Here are 7 crystals with the rock-salt structure that contain hydrogen, each with its band gap, lattice parameter a and density as calculated by PBE. The calculations were run in VASP.

| crystal | band gap (eV) | a (Å) | density (g/cm³) |
|---|---|---|---|
| RbH | 2.917 | 6.0488 | 2.6 |
| KH | 3.433 | 5.6949 | 1.4 |
| PtH | 0.000 | 4.1979 | 17.6 |
| LiH | 2.973 | 3.9975 | 0.8 |
| VH | 0.000 | 3.9457 | 5.6 |
| NiH | 0.000 | 3.7226 | 7.7 |
| CoH | 0.000 | 3.6999 | 7.9 |

As a rule of thumb, the density runs against the band gap here. A crystal whose band gap is larger mostly has a density that is lower. Compare KH and LiH: the band gap is larger for KH (3.433 eV, against 2.973 eV), while the density is higher (1.4 g/cm³, against 0.8 g/cm³). The highest density belongs to PtH (17.6 g/cm³), while LiH has the lowest (0.8 g/cm³).

Band gaps from PBE generally fall short of the measured ones. The volumes from PBE are usually somewhat larger than measured values, so the densities it gives are somewhat too low.